**Band gaps of crystals of space group P6_3mc**

The 8 crystals of space group P6_3mc in the table come with their band gaps. These are r2SCAN results from VASP. The crystal structures were relaxed beforehand with r2SCAN+D3(BJ). Mean atomic masses were not calculated. They were taken from the formulas.

```
crystal  band gap (eV)  mean atomic mass (u)
SnS2             1.597                  60.9
SnO2             2.372                  50.2
SnSe2            0.759                  92.2
PtTeSe           0.000                 133.9
GaSe             1.424                  74.3
GePBr            0.446                  61.2
SnTe2            0.000                 124.6
ReTeSe           0.000                 130.9
```

Where the band gap is larger, the mean atomic mass is usually lower. SnSe2 breaks the pattern when set beside GePBr. Its band gap is larger (0.759 eV against 0.446 eV). Its mean atomic mass, however, is higher (92.2 u against 61.2 u).

The mean band gap is 0.000 eV for the 3 crystals that contain tellurium. It is 1.320 eV for all other entries. In the series SnO2 2.372 eV, SnS2 1.597 eV, SnSe2 0.759 eV, SnTe2 0.000 eV, each heavier element gives a smaller value of band gap.